Calculated density of states near the Fermi level, maximum shift of a host atom and defect formation energy for nitrogen interstitials

For each of 10 nitrogen interstitials, the following table gives the density of states near the Fermi level, maximum shift of a host atom and defect formation energy as calculated with PBEsol in the unnamed plane-wave code.

| crystal | crystal structure | defect | DOS within 0.4 eV of the Fermi level (states/eV per atom) | max. shift of a host atom (Å) | defect formation energy (eV) |
|---|---|---|---|---|---|
| Hf3N2 | R-3m | N interstitial, cell of 36 atoms | 0.3 | 0.08 | −3.44 |
| Ru6WMo | P-6m2 | N interstitial, cell of 25 atoms | 0.8 | 0.13 | −0.18 |
| AgMo3 | P2/m | N interstitial, cell of 25 atoms | 0.7 | 0.19 | −0.82 |
| ScIrAs | P-62m | N interstitial, cell of 28 atoms | 0.4 | 0.35 | 0.21 |
| ThPt2Si2 | Immm | N interstitial, −1.2% biaxial strain in the (100) plane, cell of 26 atoms | 0.5 | 0.37 | 0.85 |
| NiSi | P2_13 | N interstitial, cell of 33 atoms | 0.3 | 0.58 | 1.44 |
| NiB | Cmcm | N interstitial, cell of 25 atoms | 0.4 | 0.62 | 4.22 |
| Y2Sc3N5 | R-3m | N interstitial, cell of 41 atoms | 0.1 | 0.63 | 2.61 |
| NbVN2 | Pmm2 | N interstitial, cell of 33 atoms | 0.2 | 0.63 | 3.05 |
| Ag5Pb2O6 | P-31m | N interstitial, cell of 27 atoms | 0.2 | 1.26 | 2.68 |

There is a general tendency for the maximum shift of a host atom to be larger where the defect formation energy is higher. This does not hold for the N interstitial in NiB compared with the N interstitial in Ag5Pb2O6. With a higher defect formation energy, 4.22 eV versus 2.68 eV, the N interstitial in NiB nonetheless has a smaller maximum shift of a host atom, 0.62 Å versus 1.26 Å. Of all entries, the N interstitial in Hf3N2 has the smallest maximum shift of a host atom at 0.08 Å, whereas the N interstitial in Ag5Pb2O6 reaches 1.26 Å, the largest maximum shift of a host atom listed. Defect energies are for neutral defects, with atoms exchanged with the pure elements.